The change in volume per atom and distance to the site's neighbours of antimony-doped crystals

For 11 antimony-doped crystals, the change in volume per atom and distance to the site's neighbours were calculated with PBEsol in VASP 6.6.1. The values are collected in the following table.

| crystal | crystal structure | defect | change in volume (%) | mean distance to neighbours (Å) |
|---|---|---|---|---|
| SiC | R3m | Sb-doped, cell of 40 atoms | 2.275 | 2.07 |
| InGaZnO4 | R3m | Sb-doped, cell of 28 atoms | 4.713 | 2.19 |
| CdS2 | Pa-3 | Sb-doped, cell of 24 atoms | 2.811 | 2.42 |
| NiPdSi | P-62m | Sb-doped, cell of 27 atoms | 3.204 | 2.49 |
| NaS | P6_3/mmc | Sb-doped, +1% biaxial strain in the (0001) plane, cell of 32 atoms | 1.577 | 2.51 |
| In2Fe2SeC | P4mm | Sb-doped, cell of 24 atoms | 1.070 | 2.56 |
| Zn2TeSe | R3m | Sb-doped, cell of 28 atoms | 1.242 | 2.57 |
| Al2Ga5As6P | R3m | Sb-doped, cell of 42 atoms | 1.144 | 2.58 |
| ZnCu2SiSe4 | I-4 | Sb-doped, cell of 32 atoms | 2.891 | 2.65 |
| SnTe | rock salt | Sb-doped, cell of 32 atoms | −1.151 | 3.06 |
| K9Te3H2F | P-3m1 | Sb-doped, cell of 30 atoms | 0.744 | 3.75 |

- Of all entries, Sb-doped K9Te3H2F shows the largest distance to the site's neighbours and Sb-doped SiC the smallest, with values of 3.75 Å and 2.07 Å.
- The table shows a tendency for the change in volume per atom to be smaller in crystals whose distance to the site's neighbours is larger.
- The trend does not hold for Sb-doped NiPdSi and Sb-doped SiC. Although the distance to the site's neighbours of Sb-doped NiPdSi is larger, at 2.49 Å compared with 2.07 Å, its change in volume per atom is larger: 3.204 % against 2.275 %.
- Averaged over the 3 crystals that contain tellurium, the distance to the site's neighbours is 3.13 Å. For the remaining crystals the mean is 2.43 Å.